### The mean nearest-neighbour distance, density and formation energy of crystals of space group P4/mmm that contain chlorine from calculation

Here we turn to 8 crystals of space group P4/mmm that contain chlorine. Their mean nearest-neighbour distance, density and formation energy, as listed in the table, come from calculations with PET-OMat-S performed in UPET. The mean atomic mass is not a calculated result. It follows directly from the chemical formula.

| crystal | mean nearest-neighbour distance (Å) | density (g/cm³) | formation energy (eV/atom) | mean atomic mass (u) |
|---|---|---|---|---|
| CsSnBr2Cl | 3.12 | 3.775 | -1.45 | 89.38 |
| Rb2LuTlCl6 | 2.86 | 3.450 | -1.95 | 76.30 |
| Rb2ScTlCl6 | 2.82 | 3.040 | -1.86 | 63.30 |
| Rb2AlTlCl6 | 2.77 | 3.118 | -1.58 | 61.50 |
| MnCrTl2Cl6 | 2.70 | 4.763 | -1.19 | 72.84 |
| CuAgCl2 | 2.69 | 5.135 | -0.41 | 60.58 |
| BaNa2NCl | 2.65 | 3.099 | -0.78 | 46.55 |
| MgVPCl | 2.52 | 3.299 | -0.51 | 35.42 |

The mean nearest-neighbour distance ranges from 2.52 Å for MgVPCl to 3.12 Å for CsSnBr2Cl. A larger mean nearest-neighbour distance generally goes along with a higher mean atomic mass in this table. The tendency is not without exceptions. Thus Rb2ScTlCl6 has a larger mean nearest-neighbour distance than MnCrTl2Cl6 (2.82 Å against 2.70 Å), yet its mean atomic mass is lower: 63.30 u compared with 72.84 u. Some of the crystals considered here exist only on paper. The calculations say nothing about whether each can be made.